Worked example: band gap and effective electron mass of crystals that contain lanthanum

The table below lists the band gap and effective electron mass of 15 crystals that contain lanthanum, all calculated with PBE in VASP. As a rule, PBE gives band gaps that are smaller than those found in measurements. A calculation like this cannot show that a crystal can be made, and some of the crystals listed have so far existed only on paper.

| crystal | band gap (eV) | electron mass (mₑ) |
|---|---|---|
| CaLa4HgSe8 (I-4) | 0.44 | 0.160 |
| Na2La2SeO3 (Imm2) | 2.40 | 0.441 |
| LaSc2BiO6 (R32) | 1.87 | 0.506 |
| La3Si2N3O4 (I-4m2) | 1.17 | 0.525 |
| LaTeCl (Pnma) | 0.89 | 0.536 |
| La2LuAlO6 (P3m1) | 2.47 | 0.573 |
| LaScO3 (Pmm2) | 1.79 | 0.671 |
| La2LuAlO6 (P4/mmm) | 2.24 | 0.704 |
| La2YSc3O9 (P-3m1) | 2.66 | 0.720 |
| La4PClO4 (C2/m) | 0.97 | 0.734 |
| KLaO2 (R-3m) | 3.87 | 0.877 |
| LaScO3 (cubic perovskite) | 2.82 | 0.884 |
| La5YO9 (P3m1) | 3.80 | 1.957 |
| La2Ti2O7 (Cmc2_1) | 2.95 | 1.968 |
| La2AlGaO6 (R-3) | 4.35 | 2.005 |

- Of the crystals in the table, La2AlGaO6 has the largest effective electron mass, 2.005 mₑ, and CaLa4HgSe8 has the smallest, 0.160 mₑ.
- Compare the effective electron mass with the band gap: where one is larger, the other is usually larger too.
- The tendency does not hold for La4PClO4 and Na2La2SeO3. The effective electron mass of La4PClO4 is larger, 0.734 mₑ against 0.441 mₑ, but its band gap, 0.97 eV, is smaller than that of Na2La2SeO3, 2.40 eV.
- Compare La2YSc3O9 and La4PClO4. The effective electron mass hardly differs (0.720 mₑ against 0.734 mₑ), while the band gap differs clearly (2.66 eV against 0.97 eV).